The table holds calculated volume per atom, maximum zone-centre phonon frequency without LO shift and Fermi velocity for 10 crystals of the NiAs type. The method was LDA, and the program was VASP.

| crystal | volume per atom (Å³) | max. phonon at Γ, no LO shift (cm⁻¹) | mean Fermi velocity (×10⁵ m/s) |
|---|---|---|---|
| AuSn | 22.028 | 169 | 11.4 |
| PdTe | 20.625 | 191 | 6.1 |
| PdSn | 19.282 | 229 | 8.3 |
| RhSn | 18.369 | 215 | 8.0 |
| NiTe | 17.300 | 217 | 5.3 |
| CoTe | 16.359 | 252 | 3.9 |
| NiSn | 16.337 | 266 | 7.1 |
| TaS | 14.797 | 403 | 6.2 |
| TiS | 13.983 | 372 | 2.8 |
| CoS | 11.647 | 329 | 3.2 |

Crystals with a higher Fermi velocity mostly have a larger volume per atom as well. The trend fails for RhSn and PdTe. Their Fermi velocity values are 8.0 ×10⁵ m/s and 6.1 ×10⁵ m/s. Their volume per atom values are 18.369 Å³ and 20.625 Å³. The volume per atom of RhSn is smaller, although its Fermi velocity is higher. The mean Fermi velocity is 8.7 ×10⁵ m/s for the 4 crystals that contain tin. For the others it is 4.6 ×10⁵ m/s.